Using GPAW at the PBE+D3 level, we calculated the band gaps of 8 crystals of space group P3m1 that contain selenium. The table summarizes the results. The structures used here were obtained from an earlier relaxation with PBE+D3(BJ). The mean atomic mass requires no calculation, as the formula determines it.

<table>
<tr><th>crystal</th><th>mean atomic mass (u)</th><th>band gap (eV)</th></tr>
<tr><td>Li2Ga2TeSe3</td><td>64.7</td><td>0.00</td></tr>
<tr><td>Ga4In4Se5S3</td><td>76.8</td><td>0.60</td></tr>
<tr><td>Ga3InTeSe3</td><td>86.1</td><td>0.38</td></tr>
<tr><td>GaIn5Se5S</td><td>89.2</td><td>0.26</td></tr>
<tr><td>Ga2Ag2TeSe3</td><td>90.0</td><td>0.00</td></tr>
<tr><td>CuBiSe2</td><td>107.6</td><td>0.00</td></tr>
<tr><td>AgBiSe2</td><td>118.7</td><td>1.04</td></tr>
<tr><td>BiSbSe2</td><td>122.2</td><td>0.00</td></tr>
</table>

Knowing the band gap of a crystal in this table says little about its mean atomic mass. The band gaps given here, computed with PBE+D3, are expected to lie below measured values.